The table lists the change in volume per atom and distance to the site's neighbours of 15 arsenic-doped crystals that contain germanium, calculated with PET-OMat-S in UPET.

\begin{tabular}{lrrrr}
\hline
crystal & crystal structure & defect & change in volume (\%) & mean distance to neighbours (Å) \\
\hline
GeSnSb2Te5 & Cm & As-doped, cell of 36 atoms & -0.92 & 2.91 \\
SnGeSiC & P3m1 & As-doped, cell of 36 atoms & -0.83 & 2.12 \\
ZnCu2GeSe4 & I-42m & As-doped, cell of 32 atoms & -0.20 & 2.39 \\
LaMn2Ge2 & I4/mmm & As-doped, cell of 25 atoms & -0.15 & 2.43 \\
Si2Ge & C2/m & As-doped, cell of 24 atoms & 0.05 & 2.47 \\
SiGe & Cm & As-doped, cell of 36 atoms & 0.12 & 2.48 \\
PdPtGe & Amm2 & As-doped, cell of 27 atoms & 0.24 & 2.59 \\
Si2GeC & Cm & As-doped, cell of 24 atoms & 0.29 & 2.38 \\
FeGe2 & I4/mcm & As-doped, cell of 24 atoms & 0.29 & 2.93 \\
CoGe & P2\_13 & As-doped, cell of 32 atoms & 0.31 & 2.67 \\
Si5Ge7 & P3m1 & As-doped, cell of 36 atoms & 0.74 & 2.53 \\
W3Si5Ge & Cm & As-doped, cell of 27 atoms & 0.84 & 2.68 \\
SiGe2 & Cmcm & As-doped, cell of 24 atoms & 1.13 & 2.51 \\
SiGe2Sn3 & P3m1 & As-doped, cell of 24 atoms & 1.38 & 2.70 \\
Si4GeC5 & Cm & As-doped, cell of 30 atoms & 4.87 & 2.23 \\
\hline
\end{tabular}

The change in volume per atom is largest for As-doped Si4GeC5 (4.87 %) and smallest for As-doped GeSnSb2Te5 (-0.92 %). The change in volume per atom and the distance to the site's neighbours show no clear relation in this set.